For this comparison I took 10 crystals of space group P4/mmm and calculated their Fermi velocity and Young's modulus with PBE, using the unnamed code.

```
crystal,mean Fermi velocity (×10⁵ m/s),Young's modulus (GPa)
CdHgS2,4.86,64.8
TiAlCo2,3.12,233.0
MnAl,4.65,206.8
MnCdTe2,5.62,60.5
TiAl,3.66,173.9
CoAu,3.01,143.0
V2SiC,3.57,230.5
ZrTiC2,4.84,399.8
Al2CoCu,5.83,183.8
Eu2TeS,1.31,69.6
```

I looked for a link between the Young's modulus and the Fermi velocity in these crystals and did not find a clear one. Al2CoCu has the highest Fermi velocity here (5.83 ×10⁵ m/s), while Eu2TeS sits at the other end with 1.31 ×10⁵ m/s.